This table gathers calculated volume per atom, density and formation energy for 16 crystals that contain nickel. The calculations were done in the unnamed plane-wave code with r2SCAN. Whether all of these crystals can be made is not something these calculations can answer, and some of them have so far only been described on paper.

| crystal | volume per atom (Å³) | density (g/cm³) | formation energy (eV/atom) |
|---|---|---|---|
| NiIr3Si2Ge2 (Fmm2) | 13.77 | 12.613 | -0.2976 |
| Ta3AlNi8 (R3m) | 12.38 | 11.620 | -0.2730 |
| InNiCuPd (Pmmm) | 14.11 | 10.105 | -0.2171 |
| CoNi3Ag4 (R3m) | 14.10 | 9.814 | 0.3011 |
| Ni3Sn2 (Pnma) | 14.85 | 9.247 | -0.2166 |
| NiSb (NiAs type) | 17.12 | 8.750 | -0.2520 |
| In8Ni3Ag (P422) | 19.39 | 8.581 | -0.0952 |
| Ni4AgSn2Sb (I4/mmm) | 17.15 | 8.496 | 0.2528 |
| NiPd2PtSi4 (Pm) | 14.17 | 8.483 | -0.5399 |
| Mn2NiPd (P4/mmm) | 13.51 | 8.450 | -0.3386 |
| CoNi2B3 (Amm2) | 7.80 | 7.410 | -0.2571 |
| Al2NiRh (Heusler) | 12.61 | 7.096 | -0.8671 |
| Sr2NiTeO6 (Immm) | 14.41 | 5.271 | -1.9222 |
| KYNiO3 (Imm2) | 12.91 | 5.032 | -2.1811 |
| AlCo2Ni2Si7 (Fmm2) | 12.89 | 4.928 | -0.4450 |
| CaNiF3 (cubic perovskite) | 13.39 | 3.863 | -2.4306 |

CoNi3Ag4 has the highest formation energy here, 0.3011 eV/atom, while CaNiF3 has the lowest formation energy, -2.4306 eV/atom. On the whole, the formation energy goes up with the density: where the density is higher, the formation energy tends to be higher too. The tendency does not hold everywhere. Compare NiIr3Si2Ge2 and Ni4AgSn2Sb: the density is 12.613 g/cm³ for NiIr3Si2Ge2 and 8.496 g/cm³ for Ni4AgSn2Sb, while the formation energy is -0.2976 eV/atom for NiIr3Si2Ge2 and 0.2528 eV/atom for Ni4AgSn2Sb, so the formation energy of NiIr3Si2Ge2 is lower. The mean formation energy is 0.1529 eV/atom for the 3 crystals that contain silver and -0.7875 eV/atom for those that do not.